We calculate the density and volume per atom of 12 crystals that contain sulfur with PBE, running the unnamed code, and collect the results in this table. The mean atomic mass does not come from the calculations. It follows directly from the formula.

| crystal | structure | density (g/cm³) | volume per atom (Å³) | mean atomic mass (u) |
|---|---|---|---|---|
| PbS | P3_212 | 6.544 | 30.35 | 119.6 |
| La2S | I4/mmm | 6.032 | 28.44 | 103.3 |
| In4TeS | P4/mmm | 5.536 | 30.94 | 103.2 |
| Au2TeS3 | P-6m2 | 6.462 | 26.45 | 103.0 |
| EuYS3 | cubic perovskite | 4.031 | 27.77 | 67.4 |
| EuS3 | Immm | 3.625 | 28.41 | 62.0 |
| MoS2 | Cmcm | 4.911 | 18.04 | 53.4 |
| Y4S3N2 | C2/m | 4.148 | 21.34 | 53.3 |
| SrScS2 | Pmmn | 3.467 | 23.55 | 49.2 |
| CuS3 | P4/mmm | 4.175 | 15.88 | 39.9 |
| MgAlPS4 | I-4 | 2.167 | 23.05 | 30.1 |
| Be3S5 | P1 | 2.326 | 16.72 | 23.4 |

- The volume per atom ranges from 15.88 Å³ for CuS3 to 30.94 Å³ for In4TeS.
- As a rule, though not without exceptions, the volume per atom is larger where the mean atomic mass is higher.
- The tendency does not hold for Au2TeS3 and EuS3. Although Au2TeS3 has a higher mean atomic mass (103.0 u, against 62.0 u for EuS3), its volume per atom of 26.45 Å³ is smaller than the 28.41 Å³ of EuS3.
- MoS2 and SrScS2 give another counterexample. Compared with SrScS2, MoS2 shows a higher mean atomic mass (53.4 u versus 49.2 u) together with a smaller volume per atom (18.04 Å³ versus 23.55 Å³).